The following table covers 8 crystals that contain oxygen. It shows their calculated elastic constant C13, band gap and elastic constant C12, obtained with PBE in VASP 6.6.1.

| crystal | C13 (GPa) | band gap (eV) | C12 (GPa) |
|---|---|---|---|
| RuO2 (rutile) | 191.3 | 0.0 | 239.8 |
| NbCuO3 (R-3c) | 154.7 | 0.3 | 179.7 |
| MgBe3O4 (I-42m) | 142.0 | 5.7 | 130.2 |
| TeO2 (rutile) | 119.0 | 0.0 | 130.2 |
| CaAs2O6 (P-31m) | 50.4 | 3.3 | 109.6 |
| YCd4PO4 (P4/mmm) | 47.9 | 0.0 | 87.9 |
| Bi2TeO2 (I4/mmm) | 42.0 | 0.0 | 64.9 |
| Ca4BiAsO (I4mm) | 22.9 | 1.1 | 27.2 |

Most crystals with a higher elastic constant C13 also have a higher elastic constant C12. This is a tendency, not a strict rule. For the elastic constant C13, the two ends of the range are RuO2 and Ca4BiAsO. RuO2 sits at the top with 191.3 GPa, and Ca4BiAsO sits at the bottom with 22.9 GPa.

The band gaps here come from PBE, and such band gaps are usually smaller than measured ones.